Electron affinity, ionisation energy and band gap calculated for films with (100) faces

What follows is a table of 11 films with (100) faces. The electron affinity, ionisation energy and band gap given for each were calculated in the unnamed plane-wave code with HISS. The structures used here are not relaxed with the present method but had been relaxed earlier with HSE06.

```
crystal	crystal structure	film	electron affinity (eV)	ionisation energy (eV)	band gap (eV)
TaZn2N3(100)	Cmc2_1	14.6 Å	2.63	6.606	3.98
SrAlGaSe4(100)	P4/nbm	15.3 Å	3.65	7.040	3.39
Pb3O4(100)	Pbam	6.8 Å	3.99	7.151	3.16
AlAgHg2S4(100)	I-42m	8.6 Å	4.40	7.329	2.93
Ag3AsS4(100)	Pmn2_1	11.6 Å	3.94	6.740	2.80
SrS3(100)	Aea2	13.5 Å	2.72	5.410	2.69
Ag2SiSe3(100)	Cmc2_1	12.0 Å	3.76	6.340	2.58
InAg2BS4(100)	I-4	5.5 Å	3.71	6.252	2.54
Mg2ZnCdSe4(100)	I-42m	5.9 Å	4.95	6.928	1.98
Sn2Te5(100)	C2/m	5.8 Å	3.44	5.158	1.72
Ba2HfSe4(100)	I4/mmm	12.8 Å	3.42	5.115	1.69
```

The largest band gap in the table belongs to TaZn2N3(100) (3.98 eV), the smallest to Ba2HfSe4(100) (1.69 eV). On the whole, the ionisation energy is higher where the band gap is larger. This is a tendency, not a strict law. The tendency does not hold for TaZn2N3(100) and AlAgHg2S4(100). Here the crystal with the larger band gap, TaZn2N3(100) (3.98 eV against 2.93 eV), has the lower ionisation energy: 6.606 eV against 7.329 eV.